Here you'll find 13 point defects in crystals that contain phosphorus. For each, the distance to the site's neighbours and change in volume per atom were calculated with PBEsol in the unnamed plane-wave code.

| crystal | crystal structure | defect | mean distance to neighbours (Å) | change in volume (%) |
|---|---|---|---|---|
| K4ZnP2 | R-3m | Ba-doped, cell of 28 atoms | 3.6376 | 0.0 |
| ZnSnP2 | I-42d | 25% Br | 2.8636 | 3.4 |
| SrCd2AsP | P4mm | 8.33% Ag | 2.8487 | -0.9 |
| AlIn4Sb2P3 | R3m | Sn-doped, cell of 30 atoms | 2.6629 | 0.0 |
| SnP | rock salt | Al-doped, cell of 32 atoms | 2.6215 | -1.5 |
| Mn2CoNiP2 | P2_1/m | 12.5% Fe | 2.5910 | -0.4 |
| ZnP2 | Pna2_1 | Sb-doped, cell of 24 atoms | 2.5203 | 2.9 |
| CaP | P-62m | Sn-doped, cell of 36 atoms | 2.5097 | 2.2 |
| Mg2Si2AsP3 | C2 | 4.17% S | 2.4405 | -0.4 |
| Al2Ga4P5N | C2 | 12.5% Ge | 2.2912 | 0.5 |
| In3AsP2 | Cm | 5.56% Ru | 2.2874 | -1.7 |
| AlGaIn2P4 | Cm | 12.5% C | 2.1182 | -6.5 |
| SrRuP2O8 | C2/m | 3.12% N | 1.6596 | 0.2 |

At 3.6376 Å, the distance to the site's neighbours of Ba-doped K4ZnP2 is the largest distance to the site's neighbours here. The smallest distance to the site's neighbours is that of SrRuP2O8 with 3.12% N, at 1.6596 Å. Knowing the distance to the site's neighbours of a crystal here doesn't tell you much about its change in volume per atom. The mean distance to the site's neighbours is 3.0072 Å across the 3 crystals that contain zinc, compared with 2.4031 Å across the others.